The table lists 16 crystals of space group Pmm2 together with their maximum zone-centre phonon frequency without LO shift, Young's modulus and bulk modulus. All values were calculated with GFN1-xTB in tblite.

```
crystal,"max. phonon at Γ, no LO shift (cm⁻¹)",Young's modulus (GPa),bulk modulus (GPa)
NbMo3Se8,290,54.06,46.56
NbWMo2Se8,297,65.61,49.66
TaWMo2Se8,298,71.95,51.14
In4As3P,327,41.86,56.24
GaIn5BiP5,343,51.50,62.33
AlGa5As4P2,347,70.81,51.74
Al7GaAs4P4,396,86.66,68.48
Al3Ga3AsP5,401,85.47,60.22
Al4As3P,404,79.71,68.69
Al8As7P,407,75.62,68.33
TiW2MoS8,430,67.86,55.54
TaW2MoS8,432,78.62,60.63
TaW3S8,446,84.14,63.16
VW3S8,451,74.49,55.60
Ga3InSbN3,496,101.81,93.74
Al5BAs6,556,84.09,75.62
```

The maximum zone-centre phonon frequency without LO shift ranges from 290 cm⁻¹ for NbMo3Se8 to 556 cm⁻¹ for Al5BAs6. So Al5BAs6 has the highest value, and NbMo3Se8 has the lowest. Next we compare the maximum zone-centre phonon frequency without LO shift with the bulk modulus. Crystals with a higher maximum zone-centre phonon frequency without LO shift mostly have a higher bulk modulus as well. VW3S8 and Al7GaAs4P4 run against this tendency. Although VW3S8 has the higher maximum zone-centre phonon frequency without LO shift (451 cm⁻¹, compared with 396 cm⁻¹ for Al7GaAs4P4), its bulk modulus of 55.60 GPa is lower than the 68.48 GPa of Al7GaAs4P4. Split the table into two groups. The 3 crystals that contain selenium have a mean maximum zone-centre phonon frequency without LO shift of 295 cm⁻¹. The others have a mean of 418 cm⁻¹.